### Computed elastic constant C11, transverse speed of sound and elastic constant C13 for a set of crystals of space group R3

We calculated the elastic constant C11, transverse speed of sound and elastic constant C13 of 14 crystals of space group R3 with PET-OMat-S in UPET 0.3.1. The results are collected in the table below. The mean atomic mass follows from the chemical formula alone, so it is not a calculated result.

```
crystal	C11 (GPa)	mean atomic mass (u)	transverse speed of sound (km/s)	C13 (GPa)
Ge7C5	276.59	47.4	4.203	19.46
Ca2NbAlS6	95.21	39.2	2.839	19.58
LuFeBi2O6	185.00	74.5	2.200	48.92
Ag6WSiO8	56.67	61.7	1.337	49.39
TiAlBi2O6	211.09	58.9	2.312	65.32
Li2ZrMoO6	182.46	29.7	3.689	65.41
Pd4Se3S5	108.48	68.6	1.399	68.47
ScAl2BiO6	330.63	40.4	3.779	72.82
Sc2FeBiO6	260.31	45.1	3.240	88.62
Sc2Ga3InN6	230.73	41.5	3.493	93.83
Li2TaAsO6	282.05	36.6	4.377	102.73
CrFe3O6	320.73	31.6	4.223	125.07
Co3PdSi3Ge	276.64	55.0	3.085	129.26
Co6NiPdSi8	337.71	46.5	3.697	143.47
```

The table shows a tendency for the elastic constant C13 to increase with the elastic constant C11. Some crystals do not fit this tendency. Ge7C5 and Pd4Se3S5 do not follow this tendency. Ge7C5 has the higher elastic constant C11 (276.59 GPa against 108.48 GPa), but its elastic constant C13 is lower (19.46 GPa against 68.47 GPa). ScAl2BiO6 and Co3PdSi3Ge break the tendency too. The elastic constant C11 of ScAl2BiO6 is higher, at 330.63 GPa compared with 276.64 GPa for Co3PdSi3Ge, but its elastic constant C13 is lower, at 72.82 GPa compared with 129.26 GPa. If we take the 3 crystals that contain palladium, their average elastic constant C13 is 113.73 GPa. The remaining crystals average 68.29 GPa.